Listed here are 9 films that contain nickel together with their surface energy, work function and mean nearest-neighbour distance. All values were obtained from r2SCAN calculations carried out in VASP.

```
crystal           crystal structure    film  surface energy (J/m²)  work function (eV)  mean nearest-neighbour distance (Å)
NiS(11-20)                NiAs type   8.5 Å                  0.558               5.128                                2.241
NiTeSe(11-20)                  P3m1   7.5 Å                  0.639               4.820                                2.373
Li2InNi(110)                  F-43m  10.8 Å                  0.952               3.818                                2.580
NiAg(11-20)                 WC type   4.0 Å                  1.288               4.370                                2.481
MgGaNi2(110)                Heusler   8.3 Å                  1.304               4.303                                2.483
NiPdSi2(010)                   Pmmn   8.2 Å                  1.350               4.925                                2.343
Co2NiSi6(11-20)               P-3m1   3.8 Å                  1.720               4.781                                2.270
Al6NiPt2Ru3(010)               Cmmm   6.4 Å                  1.892               4.829                                2.538
Ni2Cu5(001)                    C2/m  14.9 Å                  2.081               4.668                                2.467
```

As a rule, though with some exceptions, the mean nearest-neighbour distance is smaller for crystals whose work function is larger. The tendency does not hold for Al6NiPt2Ru3(010) and Ni2Cu5(001): Al6NiPt2Ru3(010) has the larger work function of the two, 4.829 eV against 4.668 eV, but its mean nearest-neighbour distance, 2.538 Å, is larger than that of Ni2Cu5(001), 2.467 Å. The largest work function belongs to NiS(11-20) (5.128 eV), the smallest to Li2InNi(110) (3.818 eV).